Here are the density, volume per atom, density of states near the Fermi level and Fermi velocity of 7 elemental crystals, as obtained from PBEsol calculations with the unnamed code.

| crystal | structure | density (g/cm³) | volume per atom (Å³) | DOS within 0.2 eV of the Fermi level (states/eV per atom) | mean Fermi velocity (×10⁵ m/s) |
|---|---|---|---|---|---|
| Rb | fcc | 1.6 | 86.691 | 0.90 | 7.2 |
| Na | I4/mmm | 1.1 | 36.285 | 0.46 | 10.6 |
| Y | bcc | 4.7 | 31.351 | 2.52 | 2.7 |
| Th | fcc | 12.8 | 30.181 | 1.28 | 6.8 |
| Ta | hcp | 16.6 | 18.122 | 1.24 | 5.0 |
| Re | bcc | 21.1 | 14.689 | 0.99 | 7.7 |
| Ru | Fmm2 | 12.5 | 13.470 | 0.78 | 5.9 |

The Fermi velocity and the density of states near the Fermi level tend to move in opposite directions in this table. An exception to this is Re compared with Ru. Its Fermi velocity is higher (7.7 ×10⁵ m/s against 5.9 ×10⁵ m/s), and still its density of states near the Fermi level (0.99 states/eV per atom) is higher than that of Ru (0.78 states/eV per atom). Of all entries, Y has the highest density of states near the Fermi level (2.52 states/eV per atom), while the density of states near the Fermi level of Na is lowest (0.46 states/eV per atom).